# Calculated lattice parameter c and density for crystals of the WC type

The table lists lattice parameter c and density for 7 crystals of the WC type, calculated with AM05 in SIESTA 5.4.2.

```
crystal   c (Å)  density (g/cm³)
NbN      2.8596              8.3
TaN      2.8696             15.2
InN      2.9310              8.0
TiS      3.2013              4.6
TiCu     4.5161              6.7
TiZn     4.7577              6.3
SrLa     6.4466              4.5
```

The density and the lattice parameter c tend to move in opposite directions: a higher density usually comes with a smaller lattice parameter c. TaN and NbN go against this. The density is 15.2 g/cm³ for TaN and 8.3 g/cm³ for NbN, while the lattice parameter c is 2.8696 Å for TaN and 2.8596 Å for NbN, so TaN has the larger lattice parameter c despite its higher density. Averaged over the 3 crystals that contain nitrogen, the density is 10.5 g/cm³, against 5.5 g/cm³ for the rest.